I ran PBE calculations in Quantum ESPRESSO for 12 crystals of space group P-6m2, and the table gives their density and mean nearest-neighbour distance. The mean atomic mass is fixed by the formula of each crystal, so it is not an output of the calculations.

```
crystal     density (g/cm³)  mean nearest-neighbour distance (Å)  mean atomic mass (u)
InAgAu3Bi             13.23                                 2.88                 170.4
MgHfHg6               13.13                                 3.05                 175.8
MnZn3                  7.49                                 2.65                  62.8
Sc2AlBi3               7.41                                 3.01                 124.0
AlCd3                  7.13                                 3.00                  91.1
Cr2TeSe                6.04                                 2.75                  77.6
Sr2Ag2SbAs             5.94                                 2.95                  97.9
BaSrHf2S6              5.13                                 2.72                  77.4
BaCaV2O6               4.76                                 2.12                  37.5
La2BeAs2Te             4.57                                 2.59                  94.0
Na3Li3Bi2              3.93                                 3.01                  63.5
Mg5ZnO6                3.42                                 2.03                  23.6
```

Crystals with a larger mean nearest-neighbour distance mostly have a higher mean atomic mass as well. Na3Li3Bi2 does not follow this: its mean nearest-neighbour distance is larger than that of La2BeAs2Te (3.01 Å against 2.59 Å), yet its mean atomic mass is lower (63.5 u against 94.0 u). MgHfHg6 and Na3Li3Bi2 have nearly the same mean nearest-neighbour distance (3.05 Å and 3.01 Å) but clearly different values of the mean atomic mass (175.8 u and 63.5 u).